Crystals that contain bromine, calculated band gaps

GPAW calculations with HSE06@PBE gave the band gaps of the 8 crystals that contain bromine set out in the table. These runs used structures relaxed previously with LDA. No calculation was needed for the mean atomic mass, which is fixed by the formula.

| crystal | structure | mean atomic mass (u) | band gap (eV) |
|---|---|---|---|
| Na2BrCl | R-3m | 40 | 5.7 |
| Na4Br2O | I4/mmm | 38 | 3.8 |
| MgSn2Br6 | P-31m | 82 | 2.3 |
| K2SeBr6 | Fm-3m | 71 | 2.2 |
| Tl4BrCl3 | Pmmm | 125 | 2.1 |
| Ag2BrCl | R-3m | 83 | 2.0 |
| K2PtBr6 | Fm-3m | 84 | 1.8 |
| In2IBr | Cm | 109 | 0.9 |

Taken across the table, the crystals with the larger band gap mostly show the lower mean atomic mass. It does not hold for Tl4BrCl3 against K2PtBr6: band gap 2.1 eV against 1.8 eV, but mean atomic mass 125 u against 84 u, so the mean atomic mass of Tl4BrCl3 is higher. The largest band gap in the table belongs to Na2BrCl (5.7 eV), and the smallest to In2IBr (0.9 eV).